This table covers 8 crystals of space group P-4m2 that contain oxygen and gives density of states near the Fermi level, lattice parameter a and formation energy for each. The values come from PBEsol calculations run in VASP 6.6.1.

| crystal | DOS within 0.2 eV of the Fermi level (states/eV per atom) | a (Å) | formation energy (eV/atom) |
|---|---|---|---|
| TiNbO4 | 0.70 | 3.45 | -2.79 |
| HfTaO4 | 0.67 | 3.55 | -3.02 |
| HfNbO4 | 0.65 | 3.54 | -3.04 |
| ZrNbO4 | 0.63 | 3.56 | -2.99 |
| Y2Ti2S3O3 | 0.56 | 3.67 | -2.27 |
| CdCoO2 | 0.50 | 3.41 | -0.78 |
| Y2Mn2S3O3 | 0.46 | 3.69 | -1.75 |
| In2O3 | 0.26 | 3.69 | -1.33 |

Where the formation energy is higher, the density of states near the Fermi level is mostly lower. Exceptions exist. Take TiNbO4: its formation energy, -2.79 eV/atom, is higher than that of HfNbO4, -3.04 eV/atom. Yet its density of states near the Fermi level, 0.70 states/eV per atom, is higher than that of HfNbO4, 0.65 states/eV per atom. The mean density of states near the Fermi level is 0.66 states/eV per atom for the 3 crystals that contain niobium, and 0.49 states/eV per atom for the rest. The density of states near the Fermi level of TiNbO4 is the highest here, at 0.70 states/eV per atom. That of In2O3 is the lowest, at 0.26 states/eV per atom. Going down a group gives TiNbO4 0.70 states/eV per atom, ZrNbO4 0.63 states/eV per atom, HfNbO4 0.65 states/eV per atom. The density of states near the Fermi level does not keep to one direction.